For 17 crystals of space group P4mm that contain ruthenium I ran PBEsol calculations in the unnamed plane-wave code. The table gives the resulting minimum optical phonon frequency and lattice parameter a. The mean atomic mass column comes straight from the formula.

| crystal | min. optical phonon at Γ (cm⁻¹) | mean atomic mass (u) | a (Å) |
|---|---|---|---|
| HfTaNbRu3 | 72 | 125.9 | 3.11 |
| ZnPdRuPb | 87 | 120.0 | 3.23 |
| TaNbRu2 | 27 | 119.0 | 3.03 |
| NbCuPtRu | 129 | 113.2 | 3.20 |
| ZrTaNbRu3 | 72 | 111.4 | 3.10 |
| TiAgRuW | 120 | 110.2 | 3.09 |
| TiNbPtRu | 91 | 109.2 | 2.92 |
| TiTaRhRu | 104 | 108.2 | 2.96 |
| TiTaNbRu3 | 82 | 104.2 | 3.05 |
| TaAlRhRu | 128 | 103.0 | 2.99 |
| TaAlNiRu | 134 | 91.9 | 2.99 |
| NbGaRhRu | 124 | 91.7 | 3.00 |
| AlRhRuMo | 143 | 81.7 | 2.84 |
| AlCoCuRu | 180 | 62.6 | 2.91 |
| HfTi2RuN4 | -100 | 53.9 | 3.06 |
| Al3NiCuRu | 126 | 50.7 | 2.97 |
| Al3CoNiRu | 140 | 49.9 | 2.92 |

Where the lattice parameter a is larger, the mean atomic mass is mostly higher as well. One exception: HfTi2RuN4 has a larger lattice parameter a than TiNbPtRu, 3.06 Å against 2.92 Å, but its mean atomic mass is lower, 53.9 u against 109.2 u. A further case is NbGaRhRu and TiTaRhRu. NbGaRhRu has a larger lattice parameter a than TiTaRhRu (3.00 Å vs. 2.96 Å), while its mean atomic mass is lower (91.7 u vs. 108.2 u).

Reading the table: a minus sign marks an imaginary frequency. I treat that as a sign that this form of the structure is unstable.